# Minimum direct gap and formation energy of crystals of four elements

The table lists minimum direct gap and formation energy for 9 crystals of four elements. All values were calculated with vdW-DF in SIESTA.

| crystal | structure | minimum direct gap (eV) | formation energy (eV/atom) |
|---|---|---|---|
| Ba2ZrTiO6 | P4/mmm | 2.0 | −3.583 |
| Zr2HfTiO8 | Amm2 | 2.8 | −3.515 |
| Li2TaNbO6 | R-3 | 2.8 | −2.857 |
| Hf2SnPbO6 | Amm2 | 2.6 | −2.822 |
| Mg6ZnCdO8 | C2/m | 2.6 | −2.554 |
| Mg2ZnCdO4 | R3m | 1.5 | −2.162 |
| Zr2HfTiSe8 | Amm2 | 0.7 | −1.258 |
| ZnCdSeS | P3m1 | 0.8 | −0.819 |
| MgSi2GeN4 | I-4 | 1.4 | −0.750 |

Of the crystals listed, 6 contain oxygen. For them the minimum direct gap averages 2.4 eV. The remaining crystals average 1.0 eV. Crystals with a higher formation energy mostly have a smaller minimum direct gap. Li2TaNbO6 and Ba2ZrTiO6 go against this. Li2TaNbO6 has the higher formation energy (−2.857 eV/atom against −3.583 eV/atom), yet its minimum direct gap is larger: 2.8 eV against 2.0 eV.